Nitrogen vacancies and their outward shift of the neighbours and density of states near the Fermi level

The following table gives the outward shift of the neighbours and density of states near the Fermi level of 10 nitrogen vacancies, as calculated with PBE in VASP 6.6.1.

| crystal | crystal structure | defect | mean outward shift of neighbours (Å) | DOS within 0.4 eV of the Fermi level (states/eV per atom) |
|---|---|---|---|---|
| AlGaAsN | P3m1 | N vacancy (next to 1 Al), cell of 35 atoms | -0.65 | 0.2 |
| AlGa3AsN3 | P3m1 | N vacancy (site 3 of 3), cell of 31 atoms | -0.24 | 0.2 |
| Ti4C3N | R-3m | N vacancy, cell of 31 atoms | 0.06 | 0.2 |
| ScTiN2 | Pmmn | N vacancy (next to 2 Sc and 4 Ti), cell of 31 atoms | 0.10 | 0.3 |
| Nb2WCN2 | P3m1 | N vacancy (next to 3 Nb and 3 W), cell of 23 atoms | 0.01 | 0.4 |
| HfTiN2 | P4/mmm | N vacancy (next to 4 Hf and 2 Ti), cell of 31 atoms | 0.03 | 0.4 |
| MoN | P6_3mc | N vacancy (site 2 of 2), cell of 31 atoms | 0.03 | 0.4 |
| Ti4NbN5 | C2/m | N vacancy (next to 1 Nb and 5 Ti), cell of 29 atoms | 0.08 | 0.4 |
| TiN | I4/mmm | N vacancy, +3.6% biaxial strain in the (001) plane, cell of 31 atoms | 0.12 | 0.5 |
| CaRuN2 | R3m | N vacancy (4-fold site), cell of 27 atoms | 0.20 | 0.6 |

The largest outward shift of the neighbours in the table was found for the N vacancy in CaRuN2 (0.20 Å), the smallest for the N vacancy in AlGaAsN (-0.65 Å). A tendency was apparent for the outward shift of the neighbours to be larger in crystals whose density of states near the Fermi level was higher. A comparison of the N vacancy in Nb2WCN2 and the N vacancy in Ti4C3N gave a contrary result: the N vacancy in Nb2WCN2 had a higher density of states near the Fermi level (0.4 states/eV per atom, against 0.2 states/eV per atom for the N vacancy in Ti4C3N), but its outward shift of the neighbours was smaller (0.01 Å, against 0.06 Å).